# Films with (010) faces: mean nearest-neighbour distance and surface energy

The table lists 7 films with (010) faces with their mean nearest-neighbour distance and surface energy. All values come from SevenNet-l3i5 calculations run in SevenNet 0.13.0.

| crystal | crystal structure | film | mean nearest-neighbour distance (Å) | surface energy (J/m²) |
|---|---|---|---|---|
| Ba2Bi2Se3O2(010) | C2/m | 6.2 Å | 2.4321 | 0.567 |
| Sc2Se3(010) | Pnma | 7.6 Å | 2.6241 | 0.225 |
| FeCo(010) | Cmmm | 11.9 Å | 2.4089 | 2.660 |
| Zr2HfN3(010) | Immm | 6.8 Å | 2.2295 | 1.271 |
| OsSe2(010) | Pnnm | 8.9 Å | 2.4248 | 0.806 |
| CoNiB2(010) | Amm2 | 7.2 Å | 1.9427 | 2.361 |
| NiPdTe4(010) | C2/m | 6.0 Å | 2.5491 | 0.385 |

In the table, FeCo(010) has the highest surface energy. That value is 2.660 J/m². At the other end sits Sc2Se3(010), with 0.225 J/m². The mean nearest-neighbour distance and the surface energy tend to go opposite ways. A larger mean nearest-neighbour distance usually comes with a lower surface energy. There can be exceptions. FeCo(010) and Zr2HfN3(010) break the pattern. The mean nearest-neighbour distance of FeCo(010) is larger: 2.4089 Å against 2.2295 Å. But its surface energy is higher: 2.660 J/m² against 1.271 J/m².